Films that contain manganese and their maximum atomic spin moment and mean nearest-neighbour distance

Here we compare 8 films that contain manganese. For each, the table gives the maximum atomic spin moment and mean nearest-neighbour distance. These were calculated with LDA, using SIESTA 5.4.2.

| crystal | crystal structure | film | max. spin moment of an atom (μB) | mean nearest-neighbour distance (Å) |
|---|---|---|---|---|
| MnFe(110) | CsCl type | 5.9 Å | 1.54 | 2.32 |
| CaMnO3(100) | Pnma | 5.3 Å | 2.53 | 1.87 |
| MnFe2Co3(010) | – | 12 Å, Mn at the surface | 3.02 | 2.36 |
| Mn2Fe3Ni5(110) | – | 9 Å, Mn at the surface | 3.71 | 2.41 |
| MnZn2Ni3(110) | – | 12 Å, Mn at the surface | 3.83 | 2.41 |
| MnNiSb(110) | half-Heusler | 10.3 Å | 3.91 | 2.44 |
| MnPtSb(110) | half-Heusler | 6.6 Å | 3.92 | 2.58 |
| MnAu2(001) | I4/mmm | 4.3 Å | 3.97 | 2.73 |

A larger maximum atomic spin moment usually means a larger mean nearest-neighbour distance in this table. The link is a tendency, not an exact one. CaMnO3(100) and MnFe(110) do not fit the tendency. CaMnO3(100) has a larger maximum atomic spin moment (2.53 μB, against 1.54 μB for MnFe(110)). Its mean nearest-neighbour distance is smaller all the same (1.87 Å, against 2.32 Å). The largest maximum atomic spin moment in the table is that of MnAu2(001). The smallest is that of MnFe(110).